Each row is one of 16 point defects in crystals that contain tin. The columns hold distance to the site's neighbours and change in volume per atom. The values come from rev-vdW-DF2 calculations run in VASP.

| crystal | crystal structure | defect | mean distance to neighbours (Å) | change in volume (%) |
|---|---|---|---|---|
| MgSnO2 | Pm | Al-doped, cell of 24 atoms | 1.88 | -12.605 |
| SnPb3O4 | P4mm | Sb-doped, cell of 32 atoms | 2.12 | -2.376 |
| SnO | P4/nmm | 6.25% Ga, +2.4% biaxial strain in the (001) plane | 2.13 | -1.028 |
| In2CdSnO6 | P-3m1 | 12.5% Hg | 2.34 | 0.959 |
| Mo3SnS8 | P-6m2 | 8.33% Re | 2.41 | 0.069 |
| GeSnS4 | P-3m1 | P-doped, cell of 24 atoms | 2.44 | -1.150 |
| Si4Ge3Sn | P3m1 | 25% Al | 2.48 | 3.314 |
| TiSn2S6 | P-3m1 | Sb-doped, cell of 36 atoms | 2.61 | 0.176 |
| PtSnSe4 | P-3m1 | Ga-doped, cell of 24 atoms | 2.64 | -3.275 |
| HfPt2SnSe8 | P2/m | Ga-doped, cell of 24 atoms | 2.65 | -0.985 |
| SnSeS | P6_3mc | Sb-doped, +1.6% biaxial strain in the (0001) plane, cell of 24 atoms | 2.70 | -1.551 |
| ZrSnSe2S2 | P3m1 | 12.5% Cl | 2.70 | -0.276 |
| GeSnSe2 | Pmn2_1 | 12.5% Bi | 2.85 | -0.324 |
| TiSnSeS3 | P3m1 | 5.56% Bi | 2.98 | 0.908 |
| Sn2Sb2Te5 | R3m | 12.5% Mg | 2.99 | -1.368 |
| SnBi4Te7 | P-3m1 | 8.33% Pb | 3.23 | -0.716 |

The change in volume per atom ranges from -12.605 % for Al-doped MgSnO2 to 3.314 % for Si4Ge3Sn with 25% Al. Sorting by change in volume per atom gives no clear order in distance to the site's neighbours. The 4 crystals that contain oxygen have a mean change in volume per atom of -3.763 %. The others have a mean of -0.431 %.